For 6 crystals that contain yttrium the calculated effective electron mass and band gap are given below. The calculations used revPBE and were run in Quantum ESPRESSO. All structures had first been relaxed using PBEsol. Unlike the other columns, the mean atomic mass is taken from the formula rather than calculated.

```json
[
  {"crystal": "Y2Si2O7", "structure": "C2/m", "electron mass (mₑ)": 0.554, "band gap (eV)": 5.2, "mean atomic mass (u)": 31.5},
  {"crystal": "Li4YTaO6", "structure": "C2", "electron mass (mₑ)": 0.877, "band gap (eV)": 4.1, "mean atomic mass (u)": 32.8},
  {"crystal": "YAl2GaN4", "structure": "P-42m", "electron mass (mₑ)": 0.243, "band gap (eV)": 2.0, "mean atomic mass (u)": 33.6},
  {"crystal": "YInSi2O7", "structure": "C2", "electron mass (mₑ)": 0.491, "band gap (eV)": 3.9, "mean atomic mass (u)": 33.8},
  {"crystal": "YGa5N6", "structure": "Cm", "electron mass (mₑ)": 0.187, "band gap (eV)": 1.7, "mean atomic mass (u)": 43.5},
  {"crystal": "YSc2InN4", "structure": "I4/mmm", "electron mass (mₑ)": 0.328, "band gap (eV)": 0.7, "mean atomic mass (u)": 43.7}
]
```

In most pairs of crystals, the one with the larger effective electron mass also has the larger band gap. Li4YTaO6 and Y2Si2O7 go against this tendency. Li4YTaO6 has the larger effective electron mass (0.877 mₑ against 0.554 mₑ), yet its band gap is smaller (4.1 eV against 5.2 eV). The largest effective electron mass in the table belongs to Li4YTaO6 (0.877 mₑ), the smallest to YGa5N6 (0.187 mₑ).